Calculations with SevenNet-0 in SevenNet 0.13.0 provided the mean nearest-neighbour distance and surface energy for the 20 films that contain aluminium in the following table.

```
crystal           crystal structure    film  mean nearest-neighbour distance (Å)  surface energy (J/m²)
ScAlCdAg(110)                 F-43m   9.4 Å                                 2.89                  0.924
Al3Ag(010)                     C2/m   4.4 Å                                 2.74                  0.777
Ti3Al2Ga(100)                  C2/m   8.4 Å                                 2.74                  1.843
Al2Ga3Sb5(11-20)                R3m   6.6 Å                                 2.66                  0.390
Al2InBi2As(010)                  Cm   6.7 Å                                 2.59                  0.321
AlRu(110)                 CsCl type  10.5 Å                                 2.54                  2.406
Al5Co2Rh3(100)                 C2/m  18.0 Å                                 2.48                  2.251
AlGa2As3(010)                  Imm2   6.0 Å                                 2.45                  0.543
AlCo2Ni(100)                 I4/mmm   7.1 Å                                 2.44                  2.095
Al3As2P(100)                  I-4m2   9.9 Å                                 2.40                  0.655
Al2AsP(11-20)                   R3m   9.9 Å                                 2.37                  0.700
Sc3Al2N5(110)                I4/mmm   4.3 Å                                 2.06                  0.914
Li2AlGaO4(010)                 C2/m   7.1 Å                                 1.92                  1.599
TaAlO4(001)                    C2/m  12.4 Å                                 1.88                  0.681
NbAlO4(100)                    C2/m   5.8 Å                                 1.85                  0.614
AlGaO3(0001)                    R-3   4.4 Å                                 1.82                  1.000
Al4GaN5(100)                   C2/m   4.2 Å                                 1.80                  3.604
AlInO3(010)                      Cc   6.1 Å                                 1.80                  1.140
Al2O3(10-11)                   R-3c   7.9 Å                                 1.78                  1.839
Al2Ge2O7(001)                  C2/c  13.7 Å                                 1.76                  1.115
```

The mean nearest-neighbour distance and the surface energy show no clear relation in this table. AlCo2Ni(100) and Al3As2P(100) have nearly the same mean nearest-neighbour distance (2.44 Å and 2.40 Å) but clearly different values of surface energy (2.095 J/m² and 0.655 J/m²).